# Calculated minimum optical phonon frequency, Fermi velocity, maximum zone-centre phonon frequency without LO shift and mean nearest-neighbour distance for crystals that contain nitrogen

For 9 crystals that contain nitrogen, we calculated the minimum optical phonon frequency, Fermi velocity, maximum zone-centre phonon frequency without LO shift and mean nearest-neighbour distance with optB88-vdW, running SIESTA 5.4.2. Here is what came out.

| crystal | structure | min. optical phonon at Γ (cm⁻¹) | mean Fermi velocity (×10⁵ m/s) | max. phonon at Γ, no LO shift (cm⁻¹) | mean nearest-neighbour distance (Å) |
|---|---|---|---|---|---|
| ZrTiCN | P4/mmm | 236.25 | 6.4 | 634 | 2.2421 |
| TiTaN2 | Imm2 | 220.02 | 2.4 | 595 | 2.1949 |
| HfTiCN | P4/mmm | 217.10 | 6.6 | 634 | 2.2252 |
| TiMoCN | P4/mmm | 184.77 | 5.7 | 578 | 2.1540 |
| MoN | NiAs type | 147.44 | 6.6 | 608 | 2.1879 |
| WMoN2 | P-3m1 | 130.27 | 7.0 | 594 | 2.1904 |
| TaWN2 | P-6m2 | 119.54 | 5.2 | 543 | 2.2195 |
| Ba2N | R-3m | 65.67 | 2.9 | 316 | 2.7455 |
| HfGeN2 | P4/mmm | -81.91 | 6.9 | 401 | 2.2952 |

The minimum optical phonon frequency and the Fermi velocity don't seem to be connected in any clear way here. In the table above, a negative frequency stands for an imaginary one. Any imaginary frequency means the structure is not stable in this form.